The table below gives the maximum zone-centre phonon frequency without LO shift, transverse speed of sound, Poisson's ratio and minimum optical phonon frequency of 16 crystals of two elements, all calculated with EAM in LAMMPS.

```json
[
  {"crystal": "FeCo4", "structure": "C2/m", "max. phonon at Γ, no LO shift (cm⁻¹)": 292, "transverse speed of sound (km/s)": 2.5, "Poisson's ratio": 0.36, "min. optical phonon at Γ (cm⁻¹)": 138.7},
  {"crystal": "Ag5Pt3", "structure": "R-3m", "max. phonon at Γ, no LO shift (cm⁻¹)": 223, "transverse speed of sound (km/s)": 1.9, "Poisson's ratio": 0.36, "min. optical phonon at Γ (cm⁻¹)": 67.8},
  {"crystal": "Pd3Pt", "structure": "Cu3Au type", "max. phonon at Γ, no LO shift (cm⁻¹)": 211, "transverse speed of sound (km/s)": 2.0, "Poisson's ratio": 0.38, "min. optical phonon at Γ (cm⁻¹)": 121.3},
  {"crystal": "Ta7Ni6", "structure": "R-3m", "max. phonon at Γ, no LO shift (cm⁻¹)": 337, "transverse speed of sound (km/s)": 1.7, "Poisson's ratio": 0.38, "min. optical phonon at Γ (cm⁻¹)": 31.9},
  {"crystal": "CoCu3", "structure": "Pmm2", "max. phonon at Γ, no LO shift (cm⁻¹)": 277, "transverse speed of sound (km/s)": 2.5, "Poisson's ratio": 0.33, "min. optical phonon at Γ (cm⁻¹)": 104.9},
  {"crystal": "CoAg3", "structure": "R-3m", "max. phonon at Γ, no LO shift (cm⁻¹)": 226, "transverse speed of sound (km/s)": 2.0, "Poisson's ratio": 0.34, "min. optical phonon at Γ (cm⁻¹)": 57.8},
  {"crystal": "Co7Cu", "structure": "P4/mmm", "max. phonon at Γ, no LO shift (cm⁻¹)": 313, "transverse speed of sound (km/s)": 2.6, "Poisson's ratio": 0.34, "min. optical phonon at Γ (cm⁻¹)": 74.8},
  {"crystal": "CoCu", "structure": "Amm2", "max. phonon at Γ, no LO shift (cm⁻¹)": 297, "transverse speed of sound (km/s)": 2.6, "Poisson's ratio": 0.31, "min. optical phonon at Γ (cm⁻¹)": 119.3},
  {"crystal": "FeCo7", "structure": "Pmm2", "max. phonon at Γ, no LO shift (cm⁻¹)": 317, "transverse speed of sound (km/s)": 2.6, "Poisson's ratio": 0.35, "min. optical phonon at Γ (cm⁻¹)": 78.2},
  {"crystal": "Al7Ag", "structure": "Fm-3m", "max. phonon at Γ, no LO shift (cm⁻¹)": 300, "transverse speed of sound (km/s)": 2.7, "Poisson's ratio": 0.36, "min. optical phonon at Γ (cm⁻¹)": 85.5},
  {"crystal": "Cu7Pd", "structure": "Fm-3m", "max. phonon at Γ, no LO shift (cm⁻¹)": 271, "transverse speed of sound (km/s)": 1.9, "Poisson's ratio": 0.37, "min. optical phonon at Γ (cm⁻¹)": 77.0},
  {"crystal": "Fe4Pt", "structure": "I4/mmm", "max. phonon at Γ, no LO shift (cm⁻¹)": 292, "transverse speed of sound (km/s)": 2.7, "Poisson's ratio": 0.32, "min. optical phonon at Γ (cm⁻¹)": 122.8},
  {"crystal": "TiPt2", "structure": "Cmmm", "max. phonon at Γ, no LO shift (cm⁻¹)": 260, "transverse speed of sound (km/s)": 1.7, "Poisson's ratio": 0.40, "min. optical phonon at Γ (cm⁻¹)": 79.3},
  {"crystal": "CoCu3", "structure": "Cu3Au type", "max. phonon at Γ, no LO shift (cm⁻¹)": 289, "transverse speed of sound (km/s)": 2.5, "Poisson's ratio": 0.31, "min. optical phonon at Γ (cm⁻¹)": 178.8},
  {"crystal": "Al7Ni", "structure": "C2/m", "max. phonon at Γ, no LO shift (cm⁻¹)": 390, "transverse speed of sound (km/s)": 3.1, "Poisson's ratio": 0.33, "min. optical phonon at Γ (cm⁻¹)": 78.5},
  {"crystal": "FeNi5", "structure": "Pmmm", "max. phonon at Γ, no LO shift (cm⁻¹)": 411, "transverse speed of sound (km/s)": 3.4, "Poisson's ratio": 0.29, "min. optical phonon at Γ (cm⁻¹)": 100.3}
]
```

On the whole, the transverse speed of sound is lower where the Poisson's ratio is higher. One exception is Al7Ag: its Poisson's ratio of 0.36 is higher than the 0.33 of CoCu3 (Pmm2), but its transverse speed of sound, 2.7 km/s, is higher than that of CoCu3 (Pmm2), 2.5 km/s.